**Films that contain oxygen: ionisation energy, band gap and electron affinity**

Using VASP 6.6.1 at the HSE06 level, the ionisation energy, band gap and electron affinity were obtained for 8 films that contain oxygen. They are listed below. The geometries used here come from relaxations with r2SCAN.

| crystal | crystal structure | film | ionisation energy (eV) | band gap (eV) | electron affinity (eV) |
|---|---|---|---|---|---|
| Sc2O3(0001) | R-3c | 9.6 Å | 9.1 | 5.852 | 3.224 |
| TiO2(010) | Pbcn | 5.6 Å | 8.4 | 4.234 | 4.138 |
| MgZnO2(11-20) | P3m1 | 8.2 Å | 6.8 | 3.781 | 3.004 |
| NbVO5(010) | Cm | 9.3 Å | 7.7 | 3.062 | 4.648 |
| ZnCdO2(11-20) | R3m | 5.1 Å | 6.5 | 2.361 | 4.176 |
| TiGeO4(010) | Cmmm | 9.6 Å | 8.5 | 2.309 | 6.219 |
| Ag2O(111) | Pn-3m | 11.1 Å | 5.7 | 1.445 | 4.299 |
| CdO(001) | rock salt | 14.1 Å | 5.7 | 0.952 | 4.756 |

Sc2O3(0001) has the largest band gap in the table (5.852 eV) and CdO(001) the smallest (0.952 eV). Where the electron affinity is larger, the band gap is mostly smaller. Compare Sc2O3(0001) with MgZnO2(11-20): the electron affinity is 3.224 eV and 3.004 eV respectively, so Sc2O3(0001) has the larger electron affinity, yet its band gap is larger (5.852 eV against 3.781 eV).